For 8 crystals of space group Pm-3m, the elastic constant C11 and Young's modulus given below were calculated with PET-MAD-S 1.6 using UPET 0.3.1.

| crystal | C11 (GPa) | Young's modulus (GPa) |
|---|---|---|
| Zr4CN3 | 484.1 | 362 |
| Ga3InN4 | 344.1 | 337 |
| In4CN3 | 270.0 | 230 |
| V4N | 240.5 | 28 |
| Ca3NF3 | 184.4 | 142 |
| As | 159.1 | 74 |
| Sb | 128.4 | 67 |
| Sr3SbN | 104.8 | 92 |

A higher Young's modulus tends to go with a higher elastic constant C11. Although the Young's modulus of Sr3SbN is higher than that of V4N (92 GPa against 28 GPa), its elastic constant C11 is lower (104.8 GPa against 240.5 GPa). The Young's modulus ranges from 28 GPa for V4N to 362 GPa for Zr4CN3.